# Crystals of three elements: heat capacity at 300 K, linear thermal expansion coefficient at 300 K, minimum optical phonon frequency and elastic constant C11

This screening covers 18 crystals of three elements. For each crystal, the heat capacity at 300 K, linear thermal expansion coefficient at 300 K, minimum optical phonon frequency and elastic constant C11 were computed at the PET-OMAD-S level using UPET.

| crystal | isobaric heat capacity at 300 K (J/(K·mol of atoms)) | linear thermal expansion at 300 K (×10⁻⁶/K) | min. optical phonon at Γ (cm⁻¹) | C11 (GPa) |
|---|---|---|---|---|
| Al3PN2 (I-4m2) | 18 | 2.7 | 179.4 | 229 |
| Al3Sb2P (P3m1) | 22 | 2.9 | 43.9 | 102 |
| AlBSb2 (R3m) | 21 | 3.7 | 68.7 | 107 |
| Cd4TeSe3 (P-43m) | 24 | 3.9 | 37.2 | 58 |
| Ga2InN3 (P3m1) | 19 | 4.3 | 81.6 | 272 |
| Ga3AlAs4 (R3m) | 23 | 6.0 | 46.8 | 122 |
| ZrZnIr2 (Heusler) | 24 | 8.2 | 147.7 | 255 |
| MgZn2Te3 (I-4m2) | 24 | 9.3 | 47.9 | 72 |
| Co3NiSi4 (R3) | 22 | 9.4 | 179.9 | 377 |
| TiSiSe (P4/nmm) | 23 | 10.2 | 131.5 | 219 |
| YNiSb (half-Heusler) | 24 | 10.6 | 168.1 | 197 |
| LiNbO3 (R3c) | 19 | 11.0 | 155.7 | 201 |
| ScCu2Si2 (I4/mmm) | 23 | 11.8 | 128.9 | 192 |
| ZrCdAg2 (Heusler) | 25 | 15.0 | 110.8 | 127 |
| LiBeAs (P4/nmm) | 21 | 19.5 | 113.5 | 142 |
| KSnBi (P6_3mc) | 25 | 20.9 | 26.8 | 36 |
| InTlTe2 (I4/mcm) | 26 | 29.5 | 22.2 | 34 |
| KZnSb (P4/nmm) | 25 | 30.6 | 40.7 | 49 |

Of all crystals listed, Co3NiSi4 has the highest elastic constant C11 (377 GPa). InTlTe2 has the lowest elastic constant C11 (34 GPa). Sorting by minimum optical phonon frequency roughly sorts the crystals by elastic constant C11 as well. Where the minimum optical phonon frequency is higher, the elastic constant C11 is usually higher. Compare YNiSb with Ga2InN3. The minimum optical phonon frequency is 168.1 cm⁻¹ for YNiSb and 81.6 cm⁻¹ for Ga2InN3. The elastic constant C11, however, is 197 GPa for YNiSb and 272 GPa for Ga2InN3, so that of YNiSb is lower.